For 15 crystals of space group Pmn2_1 that contain oxygen, the volume per atom and formation energy were calculated with SevenNet-0 using SevenNet 0.13.0, and the table gives the results.

<table>
<tr><th>crystal</th><th>volume per atom (Å³)</th><th>formation energy (eV/atom)</th></tr>
<tr><td>SiGeO4</td><td>8.86</td><td>−2.12</td></tr>
<tr><td>TiSiO4</td><td>9.32</td><td>−2.81</td></tr>
<tr><td>SnSiO4</td><td>10.22</td><td>−2.03</td></tr>
<tr><td>LiYTi2O6</td><td>11.13</td><td>−3.09</td></tr>
<tr><td>MgCuO2</td><td>12.01</td><td>−1.52</td></tr>
<tr><td>YTi2AuO6</td><td>12.37</td><td>−2.60</td></tr>
<tr><td>CdCu2SiO4</td><td>12.45</td><td>−1.36</td></tr>
<tr><td>HfSnO4</td><td>12.66</td><td>−2.63</td></tr>
<tr><td>HgSO4</td><td>13.70</td><td>−1.05</td></tr>
<tr><td>MgHgO2</td><td>14.95</td><td>−1.41</td></tr>
<tr><td>CdSnO2</td><td>16.24</td><td>−1.04</td></tr>
<tr><td>KLaSi2O6</td><td>16.54</td><td>−2.58</td></tr>
<tr><td>CsK3P2O6F2</td><td>18.74</td><td>−2.43</td></tr>
<tr><td>Cs3KP2O6F2</td><td>20.77</td><td>−2.43</td></tr>
<tr><td>YTaO4</td><td>22.56</td><td>−3.16</td></tr>
</table>

CdSnO2 has the highest formation energy, −1.04 eV/atom, while YTaO4 has the lowest, −3.16 eV/atom. In this table, the formation energy and the volume per atom show no clear relation.